# Crystals with the half-Heusler structure: Poisson's ratio, formation energy, elastic constant C11 and lattice parameter a

For 10 crystals with the half-Heusler structure I ran PET-OMat-S calculations in UPET. The table shows the resulting Poisson's ratio, formation energy, elastic constant C11 and lattice parameter a.

```
crystal  Poisson's ratio  formation energy (eV/atom)  C11 (GPa)  a (Å)
ZrGaAu             0.324                      −0.566      167.3  6.304
VFeBi              0.416                       0.236      239.1  5.937
BaSrGe             0.310                      −0.480       50.3  7.892
PtIrGe             0.344                      −0.271      286.8  5.822
PdRuGe             0.358                      −0.134      238.8  5.800
NbFeSb             0.247                      −0.326      310.3  5.961
SrCuSb             0.397                      −0.534       96.1  6.801
BaSrSn             0.279                      −0.580       44.7  8.249
NbFeBi             0.322                       0.080      306.7  6.092
CeCuBi             0.319                      −0.402      115.9  6.777
```

The elastic constant C11 ranges from 44.7 GPa for BaSrSn up to 310.3 GPa for NbFeSb. The lattice parameter a and the elastic constant C11 run against each other fairly well: a larger lattice parameter a mostly means a lower elastic constant C11, with some exceptions. I'd point to NbFeSb and PdRuGe as one exception. The lattice parameter a is 5.961 Å for NbFeSb and 5.800 Å for PdRuGe, while the elastic constant C11 is 310.3 GPa for NbFeSb and 238.8 GPa for PdRuGe, so the elastic constant C11 of NbFeSb is higher despite its larger lattice parameter a. Taking only the 3 crystals that contain strontium, the average elastic constant C11 is 63.7 GPa. The remaining crystals average 237.8 GPa.